## Point defects in crystals that contain magnesium: maximum gap near the Fermi level and distance to the site's neighbours

What follows is a table of 8 point defects in crystals that contain magnesium. The maximum gap near the Fermi level and distance to the site's neighbours given for each were calculated in VASP with PBEsol.

| crystal | crystal structure | defect | max. gap near the Fermi level (eV) | mean distance to neighbours (Å) |
|---|---|---|---|---|
| Mg2Zn3O5 | R3m | 11.1% Al | 1.18 | 1.8042 |
| MgAlInO4 | R3m | Sn-doped, cell of 28 atoms | 1.85 | 2.0657 |
| MgO2 | R-3m | Li-doped, cell of 24 atoms | 2.58 | 2.1015 |
| MgZn2O3 | I-4m2 | Y-doped, cell of 30 atoms | 1.34 | 2.1340 |
| MgCdSn2O6 | R3 | 8.33% N | 0.74 | 2.1832 |
| Mg4Zn3O7 | R3m | 8.33% Ag | 1.25 | 2.2612 |
| MgZnTe2 | P-4m2 | Cd-doped, cell of 32 atoms | 1.52 | 2.8108 |
| MgSe | zinc blende | I-doped, cell of 32 atoms | 2.38 | 2.9821 |

Between the maximum gap near the Fermi level and the distance to the site's neighbours no clear relation can be seen in this table. If we separate the 4 crystals that contain zinc from the rest, the mean maximum gap near the Fermi level is 1.32 eV in the first group and 1.89 eV in the second. The maximum gap near the Fermi level spans a range from 0.74 eV for MgCdSn2O6 with 8.33% N up to 2.58 eV for Li-doped MgO2.